Listed below are 12 crystals that contain silicon together with their density and mean nearest-neighbour distance, as calculated with r2SCAN in the unnamed code. The mean atomic mass is included for reference. It comes from the formula, not from the calculations.

| crystal | density (g/cm³) | mean atomic mass (u) | mean nearest-neighbour distance (Å) |
|---|---|---|---|
| La2AlSi (Amm2) | 5.0 | 83 | 2.8969 |
| SiGe5Pb4 (Imm2) | 6.9 | 122 | 2.6169 |
| SiGe6Sn5 (P31m) | 5.4 | 88 | 2.5437 |
| HfWSi4 (F222) | 8.9 | 79 | 2.5305 |
| FeCoSi4 (R-3m) | 5.0 | 38 | 2.3072 |
| VCo2Si2 (I4/mmm) | 6.2 | 45 | 2.2991 |
| Co4NiSi10 (C2/m) | 5.1 | 38 | 2.2926 |
| CdCuAgSiS4 (I-4) | 4.4 | 55 | 2.2649 |
| Si8GeSn2C5 (P3m1) | 4.0 | 37 | 2.0225 |
| TiWSiC3 (P3m1) | 6.8 | 49 | 1.9493 |
| Nb2Si3C5 (Imm2) | 4.6 | 33 | 1.9305 |
| SiGe6C5 (Cm) | 5.4 | 44 | 1.9066 |

There is a general tendency for the mean atomic mass to be higher where the mean nearest-neighbour distance is larger. One exception is FeCoSi4: its mean nearest-neighbour distance of 2.3072 Å is larger than that of TiWSiC3 (1.9493 Å), but its mean atomic mass, 38 u, is lower than the 49 u of TiWSiC3.